Calculated maximum atomic spin moments of crystals that contain iron

Using PW91 in FLEUR, we calculated the maximum atomic spin moments of 12 crystals that contain iron, and the results are collected in the table below. Each structure had first been relaxed with PBE, a separate method from that used for the calculations themselves. The mean atomic mass is given by the formula of each crystal, not by the calculations.

```
crystal     structure  mean atomic mass (u)  max. spin moment of an atom (μB)
FeAu3            C2/m                161.69                              3.03
FeTe        NiAs type                 91.72                              1.91
MnFeB2           Amm2                 33.10                              1.79
Fe3Cu5           Pmm2                 60.66                              2.63
MnFeNiPd         Pmmm                 68.97                              3.44
Fe2PdPt        I4/mmm                103.30                              2.99
TiFeO3            R3c                 30.34                              3.61
MnFe3CoPd3       Pmm2                 75.08                              3.67
Al3FeCo4        Im-3m                 46.57                              2.68
FeNi2Rh          P3m1                 69.04                              2.71
Fe3Ni5           Pmm2                 57.62                              2.70
AlFe3Co4        Im-3m                 53.78                              2.80
```

There is no obvious pattern linking the maximum atomic spin moment to the mean atomic mass in this set. Although FeAu3 and Fe2PdPt barely differ in maximum atomic spin moment (3.03 μB and 2.99 μB), their mean atomic mass is clearly different (161.69 u and 103.30 u).